## A comparison of surface energy, work function and mean nearest-neighbour distance in films that contain osmium

For this report, 10 films that contain osmium were studied. Their surface energy, work function and mean nearest-neighbour distance, as calculated with PBEsol in VASP, are shown in the table.

```
crystal        crystal structure    film  surface energy (J/m²)  work function (eV)  mean nearest-neighbour distance (Å)
OsO2(100)                 rutile  11.2 Å                    2.0               5.434                               1.9428
OsB2(100)                   Pmmn   5.7 Å                    2.8               5.237                               1.8636
LiOsO3(11-20)                R3c   5.0 Å                    1.4               5.199                               1.8703
OsSi(001)                  P2_13   9.5 Å                    3.0               4.960                               2.3695
OsSe2(010)                  Pnnm   8.9 Å                    1.4               4.900                               2.3984
TaAlOs2(110)             Heusler   4.4 Å                    2.9               4.732                               2.5453
OsSbS(001)                P2_1/c   5.8 Å                    1.3               4.691                               2.3627
OsSb2(100)                  Pnnm   6.0 Å                    2.1               4.567                               2.5434
LuYAgOs(110)               F-43m   9.7 Å                    1.4               3.625                               2.8342
Al4RuOs(100)                C2/m   8.4 Å                    2.0               3.110                               2.5790
```

Looking at the surface energy, the two ends of the range are OsSi(001) with 3.0 J/m² and OsSbS(001) with 1.3 J/m². The surface energy and the work function do not seem to be related in any clear way for these crystals.